### Distance to the site's neighbours, maximum atomic spin moment and change in volume per atom of point defects in crystals that contain oxygen

Here the distance to the site's neighbours, maximum atomic spin moment and change in volume per atom of 11 point defects in crystals that contain oxygen are shown. Each value was calculated in VASP 6.6.1, with PBEsol as the method.

| crystal | crystal structure | defect | mean distance to neighbours (Å) | max. spin moment of an atom (μB) | change in volume (%) |
|---|---|---|---|---|---|
| AlGaIn2O6 | R3 | 25% Zn | 2.11 | 0.108 | -1.974 |
| La3ScO6 | Amm2 | 8.33% F | 2.69 | 0.108 | 1.147 |
| In2Cd3SnO8 | Cm | Hg-doped, cell of 28 atoms | 2.49 | 0.172 | 1.550 |
| SiO2 | P3_221 | 11.1% B | 1.47 | 0.199 | -3.743 |
| TiSiO4 | P2 | Sb-doped, cell of 36 atoms | 1.99 | 0.233 | -7.825 |
| MgZnCd2O4 | Pm | 6.25% As | 2.51 | 0.289 | 4.013 |
| AlBiO3 | R3c | Sn-doped, cell of 40 atoms | 2.31 | 0.344 | -0.414 |
| ScTaO4 | Cmmm | N-doped, −3% biaxial strain in the (100) plane, cell of 24 atoms | 2.01 | 0.416 | 0.276 |
| CoNi3O4 | P2/m | Cu-doped, cell of 32 atoms | 2.12 | 2.291 | 0.190 |
| Sc2FeSO3 | P-6m2 | Sb-doped, cell of 28 atoms | 2.82 | 3.475 | 1.709 |
| NiO | rock salt | Fe-doped, cell of 32 atoms | 2.08 | 3.646 | 0.926 |

In this table, maximum atomic spin moment and change in volume per atom are not related in any clear way.